Here are band gaps for 7 crystals that contain tellurium. None of these are measured. They were calculated with HLE17 in VASP. The structures used here come from an earlier relaxation with PBEsol. Note on the mass column: it is taken from the formula, not from the calculations.

```
crystal     structure  mean atomic mass (u)  band gap (eV)
MgZn2BeTe4       P3m1                    84          2.416
MgBeCd2Te4       P3m1                    96          1.987
Pb3TeSeS         P3m1                   143          1.175
Ge3TeSeS           Cm                    76          0.902
MgBeHg2Te4       P3m1                   118          0.757
Sn3TeSeS         P3m1                    99          0.258
Cd3TeSeS         P3m1                    96          0.000
```

The largest band gap in the table belongs to MgZn2BeTe4. The smallest belongs to Cd3TeSeS. Sorting by mean atomic mass gives no clear order in band gap. The two look unrelated in this set. The mean band gap is 0.584 eV for the 4 crystals that contain sulfur, and 1.720 eV for the others.